Values of net spin moments per atom across crystals of three elements

For 12 crystals of three elements, the net spin moments per atom were calculated with r2SCAN using VASP 6.6.1 and are given below. All structures had been relaxed with PBE prior to these calculations. Unlike the other columns, the mean atomic mass comes directly from the formula, not from the calculations.

| crystal | structure | mean atomic mass (u) | net moment per atom (μB) |
|---|---|---|---|
| FeCoPt | P3m1 | 103.3 | 1.74 |
| GdScO3 | Pnma | 50.0 | 1.40 |
| Co2NiIr | P3m1 | 92.2 | 1.29 |
| FePtB | Cm | 87.2 | 0.91 |
| Ti2CoSi | F-43m | 45.7 | 0.75 |
| Co4Cu5Pt3 | Pmm2 | 94.9 | 0.71 |
| Cr3MoO8 | Cmmm | 31.7 | 0.67 |
| TiCrN2 | P4/mmm | 32.0 | 0.64 |
| CoIrMo6 | Pm-3 | 103.4 | 0.36 |
| TiTaO4 | I4_1md | 48.8 | 0.17 |
| Mn2ZnTe3 | P-3m1 | 93.0 | 0.00 |
| LuCrO3 | R-3c | 55.0 | 0.00 |

The data give no clear link between the net spin moment per atom and the mean atomic mass.